In this example we consider 6 point defects in crystals that contain oxygen. For each of them the distance to the site's neighbours and gap between filled and empty levels were calculated at the CAM-B3LYP level using the unnamed plane-wave code, and the results are collected in the following table.

| crystal | crystal structure | defect | mean distance to neighbours (Å) | gap between filled and empty levels (eV) |
|---|---|---|---|---|
| GeO2 | P4_12_12 | Se-doped, cell of 24 atoms | 1.82 | 7.36 |
| Ta2O5 | Cmmm | Cr-doped, cell of 28 atoms | 1.87 | 5.67 |
| Nb2O5 | C2/c | Sb-doped, cell of 42 atoms | 1.98 | 7.38 |
| HfO2 | P4_2/nmc | 12.5% W | 2.01 | 6.08 |
| Bi2SeO2 | I4/mmm | 10% In | 2.30 | 3.88 |
| KNbO3 | P4mm | S-doped, cell of 40 atoms | 2.34 | 4.94 |

Of the crystals in the table, S-doped KNbO3 has the largest distance to the site's neighbours, 2.34 Å, and Se-doped GeO2 has the smallest, 1.82 Å. Broadly speaking, the gap between filled and empty levels decreases as the distance to the site's neighbours increases in this set, so that a larger distance to the site's neighbours generally means a smaller gap between filled and empty levels. The tendency does not hold for every pair. Compare Sb-doped Nb2O5 and Se-doped GeO2: Sb-doped Nb2O5 has the larger distance to the site's neighbours (1.98 Å against 1.82 Å), while its gap between filled and empty levels is larger (7.38 eV against 7.36 eV).